Crystals that contain titanium: density and bulk modulus

For 8 crystals that contain titanium we have calculated the density and bulk modulus with PET-OMAD-S, using UPET, and the results are collected in the following table.

```
crystal        structure  density (g/cm³)  bulk modulus (GPa)
TiNb2CN2              Pm             6.82              248.08
Zr2TiOs3           P-3m1            13.64              213.92
TiSi3C4             Amm2             3.39              194.08
Ti3Ta3Si2B         P-62m             9.39              171.21
Ti2TaVMo2           Imm2             9.01              170.73
Hf3TiSi2C6          P31m             7.57              165.39
Ti3Au         Cu3Au type             8.72              129.74
TiSn3Te3SeS4          Cm             5.31               31.76
```

Of the crystals in the table, Zr2TiOs3 has the highest density, 13.64 g/cm³, and TiSi3C4 the lowest, 3.39 g/cm³. The bulk modulus does not appear to follow the density in any clear way across this table. If we separate out the 3 crystals that contain carbon, their mean density comes to 5.93 g/cm³, compared with 9.21 g/cm³ for the others.